**Computed maximum shift of a host atom and defect formation energy: point defects in crystals that contain gallium**

For 18 point defects in crystals that contain gallium, maximum shift of a host atom and defect formation energy were calculated with PBE, using VASP 6.6.1.

| crystal | crystal structure | defect | max. shift of a host atom (Å) | defect formation energy (eV) |
|---|---|---|---|---|
| Ga2SbP | R3m | Sb interstitial, cell of 29 atoms | 1.850 | 2.79 |
| Al3Ga3AsP5 | Cm | P interstitial, cell of 25 atoms | 0.740 | 3.31 |
| GaN | rock salt | N interstitial, cell of 33 atoms | 0.637 | 3.20 |
| GaInSb2 | P3m1 | In vacancy, cell of 35 atoms | 0.484 | 1.84 |
| AlGa4As5 | R3m | As vacancy (site 4 of 5), cell of 29 atoms | 0.469 | 3.09 |
| Al3Ga3P5N | Cm | P-on-Ga antisite (next to 2 N and 2 P), cell of 36 atoms | 0.435 | 1.53 |
| Sr2GaIn2Pb | P3m1 | In vacancy (next to 3 Pb), cell of 23 atoms | 0.423 | 0.22 |
| AlGa2Sb2As | Imm2 | Ga vacancy (next to 4 Sb), cell of 29 atoms | 0.392 | 2.14 |
| AlGaIn2N4 | Pm | N vacancy (next to 1 Al), cell of 31 atoms | 0.226 | 1.96 |
| AlGaAsN | P3m1 | Li interstitial, cell of 33 atoms | 0.163 | -0.01 |
| GaP | R-3m | Li interstitial, cell of 29 atoms | 0.143 | 0.49 |
| Zr6Ga2Pt | P-62m | Pt-on-Ga antisite, cell of 27 atoms | 0.139 | -0.15 |
| Ga2SbAs | Pmm2 | Sb-on-As antisite (site 2 of 2), cell of 24 atoms | 0.133 | 0.43 |
| Al2GaAs2N | Imm2 | Al-on-Ga antisite, cell of 30 atoms | 0.128 | -0.87 |
| InGaZnO4 | R3m | Zn-on-Ga antisite, cell of 28 atoms | 0.104 | 2.50 |
| AlGa5N6 | P31m | N vacancy (site 1 of 3), cell of 35 atoms | 0.083 | 4.02 |
| GaAlP2 | Cm | Ga vacancy (site 2 of 2), cell of 31 atoms | 0.083 | 4.24 |
| Al3GaO6 | R3 | Ga-on-Al antisite (site 2 of 3), cell of 40 atoms | 0.074 | 3.11 |

Of all crystals here, the Ga vacancy in GaAlP2 has the highest defect formation energy and the Al-on-Ga antisite in Al2GaAs2N the lowest. Here the defect formation energy says little about the maximum shift of a host atom. All defects are neutral, and their energies are for atoms exchanged with the pure elements.